Below are the shear modulus and Debye temperature of 10 crystals that contain phosphorus. They were calculated with PET-OMat-S. The program was UPET 0.3.1.

```
crystal              shear modulus (GPa)  elastic Debye temperature (K)
Ag2PSe (R-3m)                         17                          198.7
In2B2SbP3 (Fmm2)                      21                          254.4
GaIn2As2P (Imm2)                      30                          273.2
AlIn3P4 (P-43m)                       34                          326.5
Al2Ga2SbAsP2 (P-4)                    40                          364.3
Al3As2P (P3m1)                        42                          421.6
CdCo2Sb2P6O24 (R-3)                   44                          475.2
Al2BAsP2 (I-4m2)                      52                          521.0
Al6PN5 (Cm)                           90                          786.8
TaNb3P4 (Cc)                         110                          501.0
```

- The highest Debye temperature belongs to Al6PN5. The lowest Debye temperature belongs to Ag2PSe.
- In most cases, the crystal with the higher shear modulus also has the higher Debye temperature.
- TaNb3P4 and Al2BAsP2 form an exception. TaNb3P4 has the higher shear modulus of the two, with 110 GPa against 52 GPa. Its Debye temperature, however, is lower, with 501.0 K against 521.0 K.
- 3 crystals in the table contain indium. Their mean Debye temperature is 284.7 K. The mean for the other crystals is 466.9 K.